Point defects in crystals that contain oxygen: maximum gap near the Fermi level, maximum shift of a host atom, defect formation energy and outward shift of the neighbours

This section reports calculated values of the maximum gap near the Fermi level, maximum shift of a host atom, defect formation energy and outward shift of the neighbours for 10 point defects in crystals that contain oxygen. All calculations were carried out in the unnamed code at the PBEsol level.

| crystal | crystal structure | defect | max. gap near the Fermi level (eV) | max. shift of a host atom (Å) | defect formation energy (eV) | mean outward shift of neighbours (Å) |
|---|---|---|---|---|---|---|
| Y2ScAlO6 | R3 | Y vacancy (site 2 of 2), cell of 39 atoms | 4.69 | 0.429 | 12.69 | 0.305 |
| ScAl3O6 | Cm | Al vacancy (site 2 of 3), cell of 29 atoms | 4.03 | 0.350 | 11.51 | 0.144 |
| KLi4NbO5 | P-1 | Li-on-Nb antisite, cell of 44 atoms | 3.23 | 0.414 | 12.40 | 0.018 |
| Ca2VO3 | C2/m | O vacancy (next to 3 Ca and 3 V), cell of 47 atoms | 0.62 | 0.062 | 5.80 | -0.001 |
| Bi2SO2 | I4/mmm | O vacancy, cell of 24 atoms | 0.75 | 0.053 | 3.36 | -0.047 |
| SnO2 | Pbcn | O vacancy, cell of 47 atoms | 1.13 | 0.209 | 3.87 | -0.051 |
| TiSiN2O | Cc | N vacancy (next to 2 Si and 1 Ti), cell of 29 atoms | 1.64 | 0.188 | 4.35 | -0.115 |
| Mg2ZnCdO4 | P3m1 | Mg-on-Cd antisite, cell of 32 atoms | 1.34 | 0.224 | -3.46 | -0.173 |
| Ti2SiGeO8 | C2 | O vacancy (site 2 of 4), cell of 23 atoms | 2.73 | 0.568 | 5.50 | -0.313 |
| K3NbO8 | I-42m | O vacancy (5-fold site), cell of 23 atoms | 2.75 | 0.619 | 0.00 | -0.618 |

The largest maximum gap near the Fermi level in the table belongs to the Y vacancy in Y2ScAlO6 (4.69 eV), whereas the smallest maximum gap near the Fermi level is found for the O vacancy in Ca2VO3 (0.62 eV). The maximum gap near the Fermi level and the maximum shift of a host atom show a broad tendency to go together. Crystals with a larger maximum gap near the Fermi level mostly also have a larger maximum shift of a host atom. The trend does not hold for all pairs. The maximum gap near the Fermi level of the Al vacancy in ScAl3O6 is larger than that of the O vacancy in Ti2SiGeO8 (4.03 eV against 2.73 eV), but its maximum shift of a host atom is smaller (0.350 Å against 0.568 Å).